### Density, mean nearest-neighbour distance and formation energy computed for crystals that contain oxygen

For 15 crystals that contain oxygen we compute the density, mean nearest-neighbour distance and formation energy with MACE-MPA-0, using MACE 0.3.16, and collect the results in the table below. The calculations do not produce the mean atomic mass. We obtain it from the formula.

```
crystal      structure  mean atomic mass (u)  density (g/cm³)  mean nearest-neighbour distance (Å)  formation energy (eV/atom)
InCuO2           P-6m2                    53            6.403                                 2.18                      -0.984
Na3LiCu4O4        Imm2                    33            3.645                                 1.99                      -1.113
LiOsPb2O6        Fm-3m                    71            9.078                                 2.11                      -1.353
Ba2SnO4           Pbam                    65            6.134                                 2.29                      -2.346
Ba3NbRhO7         I4mm                    60            6.385                                 2.21                      -2.476
BaTi4Pb3O12       I4mm                    57            6.533                                 2.01                      -2.668
Mg2HfTiO6        Fm-3m                    37            4.976                                 2.11                      -2.709
Ti3GeO8           Imm2                    29            3.978                                 1.84                      -2.789
Ba3SrNb2O9       P-3m1                    55            5.590                                 2.20                      -2.985
ZrSiO4          Cmc2_1                    31            2.099                                 1.69                      -3.061
Zr3GeO8          I-42m                    40            5.750                                 1.97                      -3.101
Ba2ScNbO6         Pmm2                    51            5.759                                 2.18                      -3.171
Sr2TaAlO6        Fm-3m                    48            6.551                                 2.11                      -3.231
KLaZr2O6          Amm2                    46            5.141                                 2.20                      -3.304
Ca2ZrHfO6         P4mm                    45            5.107                                 2.10                      -3.375
```

LiOsPb2O6 shows the highest density in the table (9.078 g/cm³), while ZrSiO4 shows the lowest (2.099 g/cm³). As a rule, though not without exception, the crystals with the higher density also show the higher mean atomic mass.

Sr2TaAlO6 and Ba2SnO4 depart from the trend. With a density of 6.551 g/cm³, Sr2TaAlO6 exceeds Ba2SnO4 (6.134 g/cm³), yet the mean atomic mass of Sr2TaAlO6, 48 u, is lower than that of Ba2SnO4, 65 u. Density equals mean atomic mass over volume per atom. The atoms of Ba2SnO4 are heavier than those of Sr2TaAlO6, but the volume per atom, 17.7 Å³ against 12.1 Å³, is larger still in proportion, and so Ba2SnO4 is the less dense crystal. The tendency fails again for Zr3GeO8 and KLaZr2O6. Zr3GeO8 has the higher density, 5.750 g/cm³ against 5.141 g/cm³, while its mean atomic mass of 40 u remains lower than the 46 u we find for KLaZr2O6. KLaZr2O6 is less dense than Zr3GeO8 even though its atoms are heavier. The reason lies in the room they take up: the volume per atom is 14.7 Å³ for KLaZr2O6 against 11.4 Å³ for Zr3GeO8, and density is mean atomic mass divided by volume per atom. The 4 crystals that contain zirconium have a mean density of 4.524 g/cm³, the others one of 5.912 g/cm³. Such calculations do not establish that all of these crystals can be made, and some of them have so far appeared only on paper.